# A table of electron affinity and band gap for films that contain gallium

For this table we took 15 films that contain gallium and ran r2SCAN calculations in the unnamed plane-wave code to get their electron affinity and band gap. All the crystal structures had been relaxed beforehand with PBE, and those were the structures the calculations used.

\begin{tabular}{lrrrr}
\hline
crystal & crystal structure & film & electron affinity (eV) & band gap (eV) \\
\hline
GaInSe3(11-20) & R3c & 10.2 Å & 5.32 & 0.9 \\
Ga2CO(11-20) & P3m1 & 6.7 Å & 5.15 & 0.2 \\
Ga5AsP4(11-20) & R3m & 5.9 Å & 4.87 & 0.7 \\
GaInAs2(11-20) & R3m & 6.3 Å & 4.53 & 0.7 \\
GaInN2(11-20) & R3m & 6.8 Å & 4.51 & 1.0 \\
Ga3InN4(010) & Cm & 8.3 Å & 4.42 & 1.4 \\
Ga2InAs3(010) & Imm2 & 18.7 Å & 4.35 & 0.8 \\
GaIn3As4(11-20) & R3m & 10.8 Å & 4.19 & 0.9 \\
AlGaInBSb4(010) & Cm & 8.5 Å & 4.03 & 1.0 \\
Ga5InAs3P3(10-10) & P31m & 12.0 Å & 3.87 & 1.5 \\
AlGa5N6(10-10) & P31m & 9.6 Å & 3.83 & 2.3 \\
Al2Ga3SbAs4(010) & Imm2 & 4.1 Å & 3.76 & 1.4 \\
AlGa2In2As5(11-20) & R3m & 4.2 Å & 3.59 & 1.9 \\
Ga2AsN(11-20) & R3m & 3.6 Å & 3.41 & 2.3 \\
ScAlGaN3(010) & C2/c & 9.3 Å & 2.57 & 1.8 \\
\hline
\end{tabular}

Looking down the electron affinity column, GaInSe3(11-20) came out on top with 5.32 eV, while ScAlGaN3(010) was at the other end with 2.57 eV. When we lined up band gap against electron affinity, the crystals with a larger band gap mostly had a smaller electron affinity, though not in every case. Take GaInSe3(11-20) and GaInAs2(11-20). GaInSe3(11-20) had a larger band gap (0.9 eV vs. 0.7 eV) but a larger electron affinity (5.32 eV vs. 4.53 eV), which went against the trend. Another case like that was AlGa5N6(10-10) versus ScAlGaN3(010). The band gap of AlGa5N6(10-10) came out at 2.3 eV and that of ScAlGaN3(010) at 1.8 eV, so AlGa5N6(10-10) was ahead there, but the electron affinity of AlGa5N6(10-10) was larger at 3.83 eV, compared with 2.57 eV for ScAlGaN3(010).